The table lists density of states near the Fermi level, change in volume per atom and substitution energy for 14 lead-doped crystals, all calculated with HSE06 in the unnamed plane-wave code.

| crystal | crystal structure | defect | DOS within 0.4 eV of the Fermi level (states/eV per atom) | change in volume (%) | substitution energy (eV) |
|---|---|---|---|---|---|
| BaZnPdSb2 | P4/nmm | Pb-doped, cell of 30 atoms | 0.219 | 0.39 | 0.5 |
| InNi3Sn2 | P6/mmm | Pb-doped, cell of 36 atoms | 0.281 | 0.39 | 0.7 |
| Ti5Sn3 | P6_3/mcm | Pb-doped, cell of 32 atoms | 0.514 | 0.40 | 0.8 |
| Mo3Sn | Pm-3n | Pb-doped, cell of 32 atoms | 0.458 | 0.41 | 1.5 |
| InPd3 | I4/mmm | Pb-doped, cell of 32 atoms | 0.284 | 0.53 | 0.7 |
| InPt7 | Fm-3m | Pb-doped, cell of 32 atoms | 0.794 | 0.74 | 1.2 |
| PtSn2 | fluorite | Pb-doped, cell of 24 atoms | 0.294 | 0.78 | 0.4 |
| In3Pd2 | P-3m1 | Pb-doped, cell of 30 atoms | 0.239 | 0.87 | 0.9 |
| In2Pt | antifluorite | Pb-doped, cell of 24 atoms | 0.372 | 0.88 | 0.7 |
| CuAsS | Pnma | Pb-doped, cell of 48 atoms | 0.120 | 1.28 | 0.6 |
| TaAl3 | I4/mmm | Pb-doped, cell of 36 atoms | 0.141 | 1.92 | 2.8 |
| GaPt5P | P4/mmm | Pb-doped, cell of 28 atoms | 0.163 | 2.08 | 1.8 |
| AlCo | CsCl type | Pb-doped, cell of 32 atoms | 0.362 | 3.04 | 4.5 |
| MoP | WC type | Pb-doped, cell of 36 atoms | 0.332 | 3.43 | 6.6 |

No clear relation between density of states near the Fermi level and change in volume per atom shows up in this table. Looking down the density of states near the Fermi level column, the values run from 0.120 states/eV per atom for Pb-doped CuAsS to 0.794 states/eV per atom for Pb-doped InPt7. Neutral defects throughout, and the energies assume atoms are exchanged with the pure elements.